Calculated distance to the site's neighbours and change in volume per atom for point defects in crystals that contain ruthenium

For 13 point defects in crystals that contain ruthenium, the distance to the site's neighbours and change in volume per atom given below were obtained from r2SCAN calculations performed in VASP.

| crystal | crystal structure | defect | mean distance to neighbours (Å) | change in volume (%) |
|---|---|---|---|---|
| Al2CoRu | R-3m | 25% Sn | 2.6246 | 7.20 |
| IrRu5 | P-6m2 | 20% Ag | 2.8120 | 4.49 |
| LaRu2P2 | I4/mmm | Te-doped, cell of 25 atoms | 2.6121 | 2.80 |
| RuP2 | Pnnm | 12.5% Ge | 2.4346 | 2.29 |
| NiRuSi2 | Pmn2_1 | 25% Al | 2.5157 | 2.02 |
| TiNbAl2Ru4 | R-3m | Sn-doped, cell of 32 atoms | 2.7024 | 1.35 |
| Ru | hcp | Sb-doped, cell of 36 atoms | 2.7515 | 1.25 |
| NbAl2Ru | I-4m2 | Pt-doped, cell of 32 atoms | 2.7887 | 0.60 |
| Al2NiAgRu | I4mm | Ir-doped, cell of 25 atoms | 2.6759 | 0.21 |
| Ir3RuO8 | C2/m | 6.25% N | 1.9350 | -0.01 |
| Al4CoRu | R-3m | 25% Ge | 2.4184 | -0.07 |
| Al2CuRu | P4/mmm | Si-doped, cell of 32 atoms | 2.5186 | -0.43 |
| Zr4Ru2N | Fd-3m | Ti-doped, cell of 28 atoms | 2.6279 | -1.28 |

The distance to the site's neighbours ranges from 1.9350 Å for Ir3RuO8 with 6.25% N to 2.8120 Å for IrRu5 with 20% Ag. The change in volume per atom shows no systematic dependence on the distance to the site's neighbours among these crystals. IrRu5 with 20% Ag and Pt-doped NbAl2Ru have nearly the same distance to the site's neighbours (2.8120 Å and 2.7887 Å), but their change in volume per atom differs clearly: 4.49 % against 0.60 %.